Crystals that contain arsenic: elastic constant C44, volume per atom and elastic constant C12

The values of elastic constant C44, volume per atom and elastic constant C12 in the table come from LDA calculations in VASP on 8 crystals that contain arsenic.

| crystal | structure | C44 (GPa) | volume per atom (Å³) | C12 (GPa) |
|---|---|---|---|---|
| TaAs | I4_1md | 95.12 | 16.825 | 177 |
| ScAs | rock salt | 43.22 | 19.308 | 35 |
| CaBe2As2 | P-3m1 | 38.84 | 16.795 | 35 |
| AlGa2As3 | P3m1 | 38.76 | 22.229 | 46 |
| Ga2InAs2P | P3m1 | 34.39 | 22.984 | 44 |
| Al2InAs3 | P3m1 | 31.22 | 24.070 | 45 |
| Y4As2S3 | P-6m2 | 30.79 | 24.020 | 66 |
| Al2BiAs | P3m1 | 22.51 | 26.622 | 42 |

A larger volume per atom tends to go with a lower elastic constant C44 in this set. TaAs and CaBe2As2 run against this tendency: TaAs has the larger volume per atom of the two (16.825 Å³ against 16.795 Å³), yet its elastic constant C44, 95.12 GPa, is higher than that of CaBe2As2, 38.84 GPa. Despite a similar volume per atom, 16.825 Å³ for TaAs and 16.795 Å³ for CaBe2As2, the two differ clearly in the elastic constant C44: 95.12 GPa against 38.84 GPa. Splitting the table, we find a mean volume per atom of 24.307 Å³ for the 3 crystals that contain aluminium and of 19.986 Å³ for all others. The volume per atom ranges from 16.795 Å³ for CaBe2As2 to 26.622 Å³ for Al2BiAs. With LDA, volumes usually come out slightly small, and densities slightly large as a result.